Below are 8 point defects in crystals that contain carbon. For each one the table gives the distance to the site's neighbours and change in volume per atom, as calculated with PET-OMat-S in UPET.

\begin{tabular}{lrrrr}
\hline
crystal & crystal structure & defect & mean distance to neighbours (Å) & change in volume (\%) \\
\hline
Si4GeSnC4 & Cm & N-doped, cell of 30 atoms & 1.981 & -0.4 \\
TaNbC2 & P-6m2 & Mo-doped, cell of 32 atoms & 2.135 & -0.6 \\
LiC & Immm & B-doped, −1.5\% biaxial strain in the (100) plane, cell of 32 atoms & 1.370 & 0.5 \\
Hf4CN3 & R-3m & 16.7\% B & 2.356 & 2.4 \\
HfSiC2 & P3m1 & 25\% N & 1.982 & -1.2 \\
NbSiC2 & R3m & P-doped, cell of 28 atoms & 2.362 & 2.7 \\
HfTa2C3 & P2/m & 25\% Nb & 2.286 & 0.4 \\
VGaC2 & Cm & Hg-doped, cell of 40 atoms & 2.302 & 1.5 \\
\hline
\end{tabular}

The largest distance to the site's neighbours in the table belongs to P-doped NbSiC2 (2.362 Å). The smallest distance to the site's neighbours belongs to B-doped LiC (1.370 Å). On the whole, change in volume per atom and distance to the site's neighbours go together here: where the change in volume per atom is larger, the distance to the site's neighbours is usually larger too. Exceptions exist. Take B-doped LiC: its change in volume per atom, 0.5 %, is larger than that of Mo-doped TaNbC2, -0.6 %. Yet its distance to the site's neighbours, 1.370 Å, is smaller than that of Mo-doped TaNbC2, 2.135 Å.